Listed here are 8 point defects in crystals that contain tin together with their gap between filled and empty levels and maximum atomic spin moment. The values were computed with PW91 in SIESTA 5.4.2. The crystal structures had been relaxed beforehand with a different method, PBE.

| crystal | crystal structure | defect | gap between filled and empty levels (eV) | max. spin moment of an atom (μB) |
|---|---|---|---|---|
| ZnSnO3 | R-3 | 25% Cu | 0.000 | 0.60 |
| CdMoSnO6 | P312 | H interstitial, cell of 28 atoms | 0.089 | 0.29 |
| SiSnC2 | P3m1 | 16.7% Bi | 0.187 | 0.61 |
| SnS2 | Fd-3m | Al-doped, cell of 24 atoms | 0.000 | 0.10 |
| CsTlSnF6 | P3m1 | F interstitial, cell of 28 atoms | 0.386 | 0.40 |
| SnSiO4 | C222_1 | Si vacancy, cell of 23 atoms | 1.096 | 1.05 |
| Si3GeSn2N8 | C2 | Al-doped, cell of 28 atoms | 0.000 | 0.22 |
| HfZn2SnO6 | R3 | 25% Ag | 0.000 | 0.34 |

As a tendency, the crystals whose gap between filled and empty levels is larger also show a larger maximum atomic spin moment. One departure from this concerns the H interstitial in CdMoSnO6 and ZnSnO3 with 25% Cu. Although the gap between filled and empty levels of the H interstitial in CdMoSnO6 is larger, at 0.089 eV against 0.000 eV, its maximum atomic spin moment is smaller, at 0.29 μB against 0.60 μB. The mean gap between filled and empty levels is 0.428 eV among the 3 crystals that contain silicon and 0.095 eV among the remainder.